## Table of effective hole mass, longitudinal speed of sound, density and effective electron mass for crystals that contain beryllium

Here we give the effective hole mass, longitudinal speed of sound, density and effective electron mass of 16 crystals that contain beryllium. The values come from PBE calculations in the unnamed plane-wave code.

| crystal | hole mass (mₑ) | longitudinal speed of sound (km/s) | density (g/cm³) | electron mass (mₑ) |
|---|---|---|---|---|
| BeAl2O4 (P2_1/m) | 2.37 | 9.26 | 2.8 | 0.4 |
| Be2Al3GaO8 (Pm) | 2.53 | 8.52 | 3.2 | 0.4 |
| BeAlGaO4 (P2_1/m) | 2.64 | 7.90 | 3.6 | 0.4 |
| Be3CoO4 (I-42m) | 5.89 | 9.14 | 3.8 | 1.1 |
| BeSnP2 (I-42d) | 0.23 | 5.99 | 3.9 | 0.3 |
| ZnBe3Se3S (R3m) | 0.40 | 5.70 | 4.2 | 0.4 |
| ZnBe3Te2S2 (R3m) | 0.35 | 5.30 | 4.3 | 0.3 |
| BaBe3O4 (P-62c) | 1.70 | 7.37 | 4.3 | 0.5 |
| BeCdSn2P4 (I-4) | 0.17 | 5.14 | 4.4 | 0.1 |
| ZnBe3Se4 (P-43m) | 0.37 | 5.35 | 4.5 | 0.4 |
| Be2CdHgS4 (P3m1) | 0.56 | 4.57 | 4.8 | 0.2 |
| Be3Cd3Se5S (P3m1) | 0.42 | 4.21 | 4.8 | 0.2 |
| BeCd2Se2S (I-4m2) | 0.29 | 4.20 | 4.9 | 0.1 |
| ZnBe2Cd3Se5S (P3m1) | 0.34 | 4.05 | 4.9 | 0.1 |
| ZnBeTeSe (P3m1) | 0.33 | 4.44 | 5.0 | 0.1 |
| Zn3Be2Te3Se2 (R3m) | 0.28 | 4.17 | 5.1 | 0.1 |

The longitudinal speed of sound ranges from 4.05 km/s for ZnBe2Cd3Se5S to 9.26 km/s for BeAl2O4. The table shows a trend. When the longitudinal speed of sound is higher, the density is mostly lower. Compare BaBe3O4 and ZnBe3Se3S: longitudinal speed of sound 7.37 km/s and 5.70 km/s, density 4.3 g/cm³ and 4.2 g/cm³. Here the crystal with the higher longitudinal speed of sound has the higher density, against the trend. Compare BeAl2O4 with Be3CoO4. Their longitudinal speed of sound is close, 9.26 km/s and 9.14 km/s. But the density is 2.8 g/cm³ for BeAl2O4 and 3.8 g/cm³ for Be3CoO4. The longitudinal speed of sound averages 8.44 km/s over the 5 crystals that contain oxygen. Over the other crystals it averages 4.83 km/s.